# Table of gap between filled and empty levels, maximum atomic spin moment and distance to the site's neighbours for point defects in crystals that contain selenium

The table below lists the gap between filled and empty levels, maximum atomic spin moment and distance to the site's neighbours of 6 point defects in crystals that contain selenium, which I calculated with rev-vdW-DF2 in VASP.

\begin{tabular}{lrrrrr}
\hline
crystal & crystal structure & defect & gap between filled and empty levels (eV) & max. spin moment of an atom (μB) & mean distance to neighbours (Å) \\
\hline
GeSb2Se4 & – & 6.25\% As, sheet & 0.000 & 0.098 & 2.76 \\
SnSe & Pnma & 12.5\% Al & 0.078 & 0.142 & 2.49 \\
WSe2 & P6\_3/mmc & 12.5\% Fe, +4.5\% biaxial strain in the (0001) plane & 0.049 & 1.714 & 2.48 \\
W2Mo2Se7S & P3m1 & Fe-doped, cell of 36 atoms & 0.000 & 1.322 & 2.45 \\
SiSe2 & Ibam & As-doped, cell of 36 atoms & 0.323 & 0.315 & 2.37 \\
PtSn2SeS5 & P3m1 & Fe-doped, cell of 36 atoms & 0.000 & 1.680 & 2.34 \\
\hline
\end{tabular}

For these crystals, knowing the maximum atomic spin moment says little about the gap between filled and empty levels.